Listed below are 7 crystals that contain selenium together with their longitudinal speed of sound, density and Debye temperature. All values were obtained from MACE-MPA-0 calculations performed in MACE.

| crystal | longitudinal speed of sound (km/s) | density (g/cm³) | elastic Debye temperature (K) |
|---|---|---|---|
| MgCdSe2O8 (C2/m) | 4.71 | 4.17 | 365 |
| Zn8SeS6O (F-43m) | 5.04 | 4.32 | 328 |
| Na2MgSeS (I2_12_12_1) | 4.39 | 2.21 | 264 |
| CaMg3Se4 (Cm) | 4.35 | 3.05 | 212 |
| Mg8Hg4TeSe4S7 (P3m1) | 3.89 | 4.33 | 204 |
| MnSnSe3 (R3) | 3.12 | 5.49 | 196 |
| Cs8TeSeS2 (C2/m) | 2.63 | 3.65 | 124 |

Of the crystals listed, MnSnSe3 has the highest density (5.49 g/cm³) and Na2MgSeS the lowest (2.21 g/cm³). The Debye temperature does not follow the density in any evident way within this set.

Averaged over the 4 crystals that contain magnesium, the density is 3.44 g/cm³, while the remaining crystals average 4.49 g/cm³. A similar density does not imply a similar Debye temperature: Zn8SeS6O (4.32 g/cm³, 328 K) and Mg8Hg4TeSe4S7 (4.33 g/cm³, 204 K) are an example.